## Crystals of two elements: mean nearest-neighbour distance, formation energy and density

We calculated the mean nearest-neighbour distance, formation energy and density of 8 crystals of two elements. The method was PET-OMat-S, and the program was UPET 0.3.1. The mean atomic mass is derived from the formula of each crystal. It is not an output of the calculations.

| crystal | structure | mean nearest-neighbour distance (Å) | formation energy (eV/atom) | mean atomic mass (u) | density (g/cm³) |
|---|---|---|---|---|---|
| MgSe | NiAs type | 2.7578 | -1.224 | 52 | 4.1 |
| NbAs | WC type | 2.6436 | -0.656 | 84 | 7.8 |
| RhPb2 | I4/mcm | 2.9491 | -0.061 | 172 | 12.5 |
| CaSi6 | Cmcm | 2.4888 | -0.053 | 30 | 2.6 |
| Co3Pd | P4/mmm | 2.4998 | 0.049 | 71 | 9.7 |
| Al4Pd | Ccce | 2.5477 | -0.248 | 43 | 4.0 |
| Re5Mo3 | P4/mmm | 2.6962 | 0.158 | 152 | 16.5 |
| YB12 | Fm-3m | 1.8005 | -0.225 | 17 | 3.5 |

In this table, density and mean atomic mass mostly rise together. A few crystals may depart from this. Co3Pd and NbAs run against this trend. Co3Pd has the higher density (9.7 g/cm³ against 7.8 g/cm³). Yet its mean atomic mass is lower, at 71 u against 84 u. The heavier atoms of NbAs do not make it the denser crystal. Each atom takes up more room, with 17.843 Å³ against 12.081 Å³ for Co3Pd. This difference in volume fully accounts for the lower density of NbAs. Of all crystals listed, Re5Mo3 has the highest density (16.5 g/cm³). CaSi6 has the lowest density (2.6 g/cm³).